Calculated density and band gap of crystals that contain tellurium

The table lists the density and band gap of 10 crystals that contain tellurium, calculated with PBE in Quantum ESPRESSO 7.5. As a rule, PBE volumes are slightly above measured ones, so PBE densities are slightly below.

```json
[
  {"crystal": "KNaTe", "structure": "half-Heusler", "density (g/cm³)": 2.6, "band gap (eV)": 2.0},
  {"crystal": "La2BeAs2Te", "structure": "P-6m2", "density (g/cm³)": 4.6, "band gap (eV)": 1.2},
  {"crystal": "AlCuTe2", "structure": "I-42d", "density (g/cm³)": 5.1, "band gap (eV)": 1.0},
  {"crystal": "Zn4BeTe5", "structure": "I-4m2", "density (g/cm³)": 5.4, "band gap (eV)": 1.4},
  {"crystal": "Cd4TeSe3", "structure": "Cm", "density (g/cm³)": 5.4, "band gap (eV)": 0.3},
  {"crystal": "Cd4Te3Se", "structure": "P-43m", "density (g/cm³)": 5.5, "band gap (eV)": 0.5},
  {"crystal": "Mn2TeSe", "structure": "P-6m2", "density (g/cm³)": 6.2, "band gap (eV)": 0.0},
  {"crystal": "ZnHgTeS", "structure": "R3m", "density (g/cm³)": 6.3, "band gap (eV)": 0.0},
  {"crystal": "Sr2Hg2TeC", "structure": "P-6", "density (g/cm³)": 7.3, "band gap (eV)": 0.0},
  {"crystal": "Hg4Te3Se", "structure": "R-3m", "density (g/cm³)": 9.4, "band gap (eV)": 0.0}
]
```

Crystals with a higher density mostly have a smaller band gap. Zn4BeTe5 breaks this tendency: its density is higher than that of AlCuTe2 (5.4 g/cm³ against 5.1 g/cm³), yet its band gap is larger (1.4 eV against 1.0 eV).